# Density and lattice parameter a for a set of crystals of space group P6/mmm that contain gold

Calculated density and lattice parameter a are given for 13 crystals of space group P6/mmm that contain gold, using PET-OMAD-S as implemented in UPET. Mean atomic mass is derived from composition, not from the calculations.

```
crystal   density (g/cm³)  mean atomic mass (u)  a (Å)
AuC6                5.109                 38.43   4.26
YZn4Au              8.995                 91.23   4.31
NbAu2              16.054                162.28   4.62
BaGaAu4            12.159                165.82   4.64
Ga2AuBi3           10.714                160.56   5.44
NaAu5              13.999                167.97   5.52
KYAu10             14.434                174.81   5.52
SrAu5              14.387                178.75   5.60
KAu5               13.687                170.66   5.67
BaSrAu10           14.457                182.89   5.67
RbAu5              13.967                178.39   5.76
InAu               11.604                155.89   5.77
SrGa2Au3           11.326                136.33   5.83
```

- In general, mean atomic mass and density rise together in this set.
- An exception is RbAu5, whose mean atomic mass of 178.39 u exceeds that of NbAu2 (162.28 u), yet whose density (13.967 g/cm³) is lower than that of NbAu2 (16.054 g/cm³).
- RbAu5 is less dense than NbAu2 despite its heavier atoms because each atom takes up more room, 21.21 Å³ against 16.79 Å³. Density is mean atomic mass divided by volume per atom, so the larger volume accounts for the difference.
- NbAu2 and Ga2AuBi3 have nearly equal mean atomic masses (162.28 u and 160.56 u) but clearly different densities (16.054 g/cm³ and 10.714 g/cm³).
- The series NaAu5 13.999 g/cm³, KAu5 13.687 g/cm³, RbAu5 13.967 g/cm³ shows no steady rise or fall of density down the group.
- Among all entries, NbAu2 has the highest density at 16.054 g/cm³, while AuC6 has the lowest at 5.109 g/cm³.